Table of minimum direct gaps for crystals that contain oxygen

For this table I ran the unnamed code with HSEsol on 16 crystals that contain oxygen and took their minimum direct gaps from the output. The crystal structures I started from were relaxed with PBE. Unlike the other columns, the mean atomic mass needs no calculation. The formula determines it.

```
crystal            mean atomic mass (u)  minimum direct gap (eV)
AsPO4 (Cmcm)                         28                      2.4
NaHO (Cmcm)                          13                      4.4
TiO2 (C222_1)                        27                      4.8
Li2NbVO6 (R-3)                       25                      2.5
LiTaO3 (P4/mbm)                      47                      4.1
Li2NbSbO6 (R-3)                      32                      4.6
BaSc2SnO6 (R32)                      44                      2.5
PbTiO3 (P4mm)                        61                      4.0
Ca2TaSbO6 (I4/m)                     48                      2.6
NaNbO3 (R3c)                         33                      4.2
RbScO2 (P6_3/mmc)                    41                      5.5
Hf3SnO8 (P4/mmm)                     65                      3.0
Zr2HfSiO8 (Pmm2)                     43                      3.0
SrMoO4 (I4_1/a)                      41                      5.1
KLa2TaO6 (P4mm)                      59                      3.5
HfTiO4 (P2/c)                        48                      4.4
```

RbScO2 comes out on top in minimum direct gap at 5.5 eV, while AsPO4 sits at the bottom with 2.4 eV. As far as I can tell, knowing the minimum direct gap of a crystal in this set tells you little about its mean atomic mass.

Keep in mind that a calculation like this does not show whether each crystal can be made, and a few exist only on paper.